Below are calculated values of the band gaps for 8 crystals that contain oxygen. The method is AM05, and the program is SIESTA. Before these calculations, the structures were relaxed with PBEsol. The mean atomic mass depends only on the formula, not on the calculations.

| crystal | structure | band gap (eV) | mean atomic mass (u) |
|---|---|---|---|
| Si2GeO6 | C2 | 4.702 | 25.0 |
| ZrTiO4 | C2/m | 3.313 | 33.8 |
| Ga2O3 | R-3c | 2.667 | 37.5 |
| HfTiO4 | P2_1 | 2.460 | 48.4 |
| SrCaSn2O6 | Fm-3m | 1.192 | 46.1 |
| BaCuO3 | P6_3/mmc | 0.000 | 49.8 |
| CrWO6 | P4/mmm | 0.000 | 41.5 |
| HfTiNbGeO8 | P222 | 0.000 | 43.3 |

The table shows an inverse link. A higher mean atomic mass mostly comes with a smaller band gap. Compare HfTiO4 with CrWO6. The mean atomic mass is higher for HfTiO4 (48.4 u) than for CrWO6 (41.5 u). Still, the band gap of HfTiO4 is larger, at 2.460 eV against 0.000 eV.